Table of band gap, effective hole mass and effective electron mass for crystals that contain phosphorus

The table lists the band gap, effective hole mass and effective electron mass of 6 crystals that contain phosphorus, calculated with PBE in CP2K 2026.2. The crystal structures were relaxed beforehand with PBEsol. Unlike the other columns, the mean atomic mass derives from the formula rather than from the calculations.

\begin{tabular}{lrrrr}
\hline
crystal & mean atomic mass (u) & band gap (eV) & hole mass (mₑ) & electron mass (mₑ) \\
\hline
Ga5SbAs2P2 (I-4m2) & 68.2 & 0.51 & 0.11 & 0.05 \\
Al8Sb3AsP4 (R3m) & 48.7 & 0.58 & 0.24 & 0.25 \\
Al4SbAs2P (Amm2) & 51.3 & 0.66 & 0.25 & 0.29 \\
Al2Ga3P5 (R3m) & 41.8 & 1.57 & 0.26 & 0.38 \\
B2PN (P-4m2) & 16.7 & 0.45 & 0.27 & 0.28 \\
B2PN (Cm) & 16.7 & 0.89 & 0.40 & 0.47 \\
\hline
\end{tabular}

Of all entries, the largest band gap belongs to Al2Ga3P5 (1.57 eV) and the smallest band gap to B2PN (P-4m2) (0.45 eV). In most pairs of crystals, the one whose band gap is larger also has the larger effective electron mass. Take Ga5SbAs2P2 and B2PN (P-4m2). The band gap of Ga5SbAs2P2 is larger, 0.51 eV against 0.45 eV, but its effective electron mass, 0.05 mₑ, is smaller than that of B2PN (P-4m2), 0.28 mₑ. The 3 crystals that contain antimony have a mean band gap of 0.58 eV. For the others, the mean is 0.97 eV.